**Surface energy and mean nearest-neighbour distance of films with (100) faces**

With SevenNet 0.13.0, the surface energy and mean nearest-neighbour distance were computed at the SevenNet-l3i5 level for 9 films with (100) faces, which are collected in the following table.

```
crystal         crystal structure    film  surface energy (J/m²)  mean nearest-neighbour distance (Å)
NaAlGe(100)                P4/nmm   6.2 Å                   0.46                               2.7228
Al3In2As5(100)              I-4m2   4.1 Å                   0.48                               2.4928
Fe2As(100)                 P4/nmm   8.9 Å                   1.05                               2.3914
BaFe2AsP(100)                I4mm   3.9 Å                   1.09                               2.3855
Pd4S(100)                 P-42_1c  10.2 Å                   1.04                               2.3749
CrCuF4(100)                  Cmmm  13.5 Å                   0.57                               1.9839
MgZnF4(100)               P-42_1m   4.7 Å                   0.54                               1.9614
RhO2(100)                  rutile   4.5 Å                   1.34                               1.9320
MgSiN2(100)                Pna2_1   8.0 Å                   1.89                               1.7792
```

A tendency is seen for the mean nearest-neighbour distance to be smaller where the surface energy is higher. An exception to this tendency is Fe2As(100): its surface energy is higher than that of MgZnF4(100) (1.05 J/m² against 0.54 J/m²), yet its mean nearest-neighbour distance is larger (2.3914 Å against 1.9614 Å). The surface energy ranges from 0.46 J/m² for NaAlGe(100) to 1.89 J/m² for MgSiN2(100).